Minimum direct gap and volume per atom of crystals that contain potassium

The minimum direct gap and volume per atom of 11 crystals that contain potassium fill the table below. None of these numbers is measured. VASP computes them all with HSE06.

```
crystal                   minimum direct gap (eV)  volume per atom (Å³)
KTaO3 (R-3)                                   6.3                15.379
KNbO3 (cubic perovskite)                      3.6                12.611
KInO2 (R-3m)                                  2.2                16.887
KZnP (P6_3/mmc)                               1.6                24.734
Rb2KNb3O9 (P3m1)                              4.3                13.407
KTaO2 (P6_3/mmc)                              1.9                12.527
KCdF3 (cubic perovskite)                      6.8                17.365
K2PtCl6 (Fm-3m)                               3.4                27.132
KNO3 (R3m)                                    5.1                16.103
Rb2K2Br2O (I4/mmm)                            2.1                33.991
KMg4As2P (P4/mmm)                             2.0                24.779
```

The minimum direct gap ranges from 1.6 eV for KZnP up to 6.8 eV for KCdF3. We find no obvious pattern linking the volume per atom to the minimum direct gap across the table.